I ran PET-OMat-S+D3(BJ) calculations in UPET for 9 crystals that contain gallium, and the table collects the resulting maximum zone-centre phonon frequency without LO shift and volume per atom. The mean atomic mass is listed for reference. It is fixed by the formula rather than computed. Some of these crystals exist only on paper, and calculations like these do not show whether all of them can be made.

<table>
<tr><th>crystal</th><th>structure</th><th>max. phonon at Γ, no LO shift (cm⁻¹)</th><th>volume per atom (Å³)</th><th>mean atomic mass (u)</th></tr>
<tr><td>Ga2InN3</td><td>C222</td><td>641</td><td>12.827</td><td>49.4</td></tr>
<tr><td>GaInAsP</td><td>P3m1</td><td>339</td><td>24.257</td><td>72.6</td></tr>
<tr><td>GaSe</td><td>P-6m2</td><td>300</td><td>24.481</td><td>74.3</td></tr>
<tr><td>GaAgTeS</td><td>I2_12_12_1</td><td>316</td><td>25.280</td><td>84.3</td></tr>
<tr><td>Ga2Sb2Te3S3</td><td>Cm</td><td>324</td><td>27.233</td><td>86.2</td></tr>
<tr><td>Ga2In2TeSe3</td><td>P3m1</td><td>253</td><td>28.168</td><td>91.7</td></tr>
<tr><td>GaAlSb2</td><td>P3m1</td><td>318</td><td>29.023</td><td>85.1</td></tr>
<tr><td>GaIn2Sb2As</td><td>P3m1</td><td>209</td><td>30.811</td><td>103.0</td></tr>
<tr><td>GaInSb2</td><td>Pmc2_1</td><td>207</td><td>31.828</td><td>107.0</td></tr>
</table>

- Looking at the maximum zone-centre phonon frequency without LO shift, the range runs from 207 cm⁻¹ for GaInSb2 up to 641 cm⁻¹ for Ga2InN3.
- The maximum zone-centre phonon frequency without LO shift and the mean atomic mass broadly run in opposite directions here. A higher maximum zone-centre phonon frequency without LO shift usually means a lower mean atomic mass, though not in every case.
- An example that does not fit is Ga2Sb2Te3S3 against GaSe: 324 cm⁻¹ against 300 cm⁻¹ in maximum zone-centre phonon frequency without LO shift, but 86.2 u against 74.3 u in mean atomic mass, so the mean atomic mass of Ga2Sb2Te3S3 is higher.